The table lists the band gap and mean nearest-neighbour distance of 18 crystals of space group Imm2, which we calculate with r2SCAN in VASP 6.6.1. We take the mean atomic mass directly from the formula, not from the calculations.

| crystal | mean atomic mass (u) | band gap (eV) | mean nearest-neighbour distance (Å) |
|---|---|---|---|
| In3As2N | 84.72 | 0.000 | 2.34 |
| WMoN2 | 76.95 | 0.000 | 2.17 |
| Hg5SeS4 | 121.02 | 0.000 | 2.58 |
| Ga5As3N2 | 60.14 | 0.000 | 2.14 |
| Hf3MoN4 | 85.93 | 0.000 | 2.22 |
| TiNbMo2 | 83.17 | 0.000 | 2.71 |
| Ga2InSb2As | 95.45 | 0.278 | 2.56 |
| B3AsN2 | 22.56 | 0.366 | 1.66 |
| Hf2Al3C2N3 | 50.40 | 0.490 | 2.11 |
| Ga2Te3 | 104.45 | 0.514 | 2.60 |
| Ga5As4P | 67.93 | 1.177 | 2.42 |
| SiC2 | 17.37 | 1.478 | 1.69 |
| ZnCd2SeS2 | 72.22 | 1.577 | 2.43 |
| Al2InAs3 | 65.59 | 1.627 | 2.48 |
| Sr2CdWO6 | 56.75 | 3.415 | 2.11 |
| Mg5SeS4 | 32.87 | 3.617 | 2.46 |
| SrSi6N8 | 24.55 | 3.708 | 1.78 |
| BaSrZr2O6 | 50.34 | 4.013 | 2.20 |

The mean nearest-neighbour distance spans from 1.66 Å for B3AsN2 to 2.71 Å for TiNbMo2. Crystals with a larger mean nearest-neighbour distance mostly have a higher mean atomic mass as well. A comparison of Mg5SeS4 and WMoN2 runs against this tendency. Mg5SeS4 has the larger mean nearest-neighbour distance of the two (2.46 Å against 2.17 Å), while its mean atomic mass (32.87 u) is lower than that of WMoN2 (76.95 u).